All values in this table were calculated with r2SCAN, using VASP. It covers the density, longitudinal speed of sound, formation energy and Poisson's ratio of 11 crystals of two elements.

| crystal | structure | density (g/cm³) | longitudinal speed of sound (km/s) | formation energy (eV/atom) | Poisson's ratio |
|---|---|---|---|---|---|
| SiO2 | I-42d | 2.2 | 5.50 | −3.052 | 0.02 |
| CaCl2 | Pbcn | 2.2 | 4.64 | −2.720 | 0.34 |
| BeSe | zinc blende | 4.2 | 6.06 | −0.941 | 0.22 |
| ScB2 | P6/mmm | 3.6 | 11.30 | −0.901 | 0.12 |
| TaP | rock salt | 11.0 | 5.40 | −0.463 | 0.29 |
| VAl | Cmmm | 4.6 | 7.50 | −0.289 | 0.28 |
| Ni3Ge | Cu3Au type | 9.3 | 6.05 | −0.256 | 0.31 |
| InAu2 | I4/mmm | 14.5 | 2.84 | −0.179 | 0.44 |
| PdPt3 | Cu3Au type | 18.9 | 4.20 | −0.031 | 0.39 |
| Cu3Ag | Cu3Au type | 9.6 | 4.70 | 0.092 | 0.35 |
| Pd3Ru | Cu3Au type | 12.0 | 5.32 | 0.228 | 0.32 |

Crystals with a higher longitudinal speed of sound generally had a lower Poisson's ratio. VAl and SiO2 went against this trend. VAl had the higher longitudinal speed of sound of the two (7.50 km/s against 5.50 km/s), yet its Poisson's ratio was higher: 0.28 against 0.02. The longitudinal speed of sound was highest for ScB2 (11.30 km/s) and lowest for InAu2 (2.84 km/s).